## Calculated mean nearest-neighbour distance and maximum atomic spin moment of crystals that contain nitrogen

Calculations with PBE in VASP supply the mean nearest-neighbour distance and maximum atomic spin moment of the 8 crystals that contain nitrogen gathered in the following table. Unlike the other columns, the mean atomic mass comes from the formula, not from the calculations.

```
crystal   structure  mean nearest-neighbour distance (Å)  mean atomic mass (u)  max. spin moment of an atom (μB)
AlFeN2O8         C2                                1.460                    20                              3.90
CeNO4      I4_1/amd                                1.568                    36                              0.92
SrFeC2N      P4/mmm                                2.084                    36                              0.40
CrMoN2        P-3m1                                2.084                    44                              0.62
Mn3InN        Pm-3m                                2.099                    59                              1.23
Zr2CrN3      I4/mmm                                2.135                    46                              2.73
TaCoN2        P-6m2                                2.169                    67                              2.20
ZrVN2          Pmmm                                2.205                    43                              1.76
```

Broadly, the mean nearest-neighbour distance and the mean atomic mass move in the same direction: the larger the one, the higher the other, with some exceptions. For ZrVN2, the mean nearest-neighbour distance of 2.205 Å exceeds the 2.099 Å of Mn3InN, yet its mean atomic mass is lower, 43 u against 59 u, contrary to the trend. Although SrFeC2N and Mn3InN are almost alike in mean nearest-neighbour distance, at 2.084 Å and 2.099 Å, their mean atomic masses of 36 u and 59 u are clearly apart. Between AlFeN2O8 and ZrVN2 lies the full spread in mean nearest-neighbour distance, from 1.460 Å to 2.205 Å.